Calculated elastic constant C44, shear modulus and elastic constant C12 of crystals of three elements

We calculated the elastic constant C44, shear modulus and elastic constant C12 of 14 crystals of three elements with PET-MAD-S 1.6. The calculations were run in UPET. The results are in the table.

\begin{tabular}{lrrr}
\hline
crystal & C44 (GPa) & shear modulus (GPa) & C12 (GPa) \\
\hline
Zr2HfN3 (I4/mmm) & 100.8 & 133.9 & 184 \\
Ta4MoC5 (R-3m) & 209.7 & 140.3 & 150 \\
HfTiH4 (R-3m) & 24.2 & 27.2 & 111 \\
TiCu4Ru (F-43m) & 79.6 & 85.8 & 107 \\
Ta2AsP (P-6m2) & 161.7 & 105.1 & 93 \\
GaW4Te8 (F-43m) & 43.5 & 42.6 & 49 \\
GePbB12 (P4/mmm) & 16.6 & 53.3 & 44 \\
Cd2PCl (P3m1) & 3.4 & 8.4 & 43 \\
SiGe4Pb3 (P-43m) & 27.5 & 22.3 & 39 \\
LiAgCl2 (R-3m) & 14.9 & 14.4 & 26 \\
AlGa2As3 (I-4m2) & 51.8 & 40.1 & 23 \\
CsSnAs (P6\_3mc) & 16.4 & 14.4 & 15 \\
Pb4TeSe3 (R3m) & 13.1 & 10.4 & 13 \\
K5ICl4 (P4/mmm) & 5.5 & 8.1 & 12 \\
\hline
\end{tabular}

Of all the crystals, Ta4MoC5 has the highest elastic constant C44 (209.7 GPa). Cd2PCl has the lowest elastic constant C44 (3.4 GPa). Crystals with a higher elastic constant C44 mostly have a higher shear modulus as well. This is a trend, not a strict rule.

The trend does not hold for SiGe4Pb3 and GePbB12. SiGe4Pb3 has an elastic constant C44 of 27.5 GPa and GePbB12 one of 16.6 GPa. Still, the shear modulus of SiGe4Pb3 is lower: 22.3 GPa against 53.3 GPa. We split the table into two groups. The 3 crystals that contain chlorine have a mean elastic constant C44 of 7.9 GPa. The others average 67.7 GPa.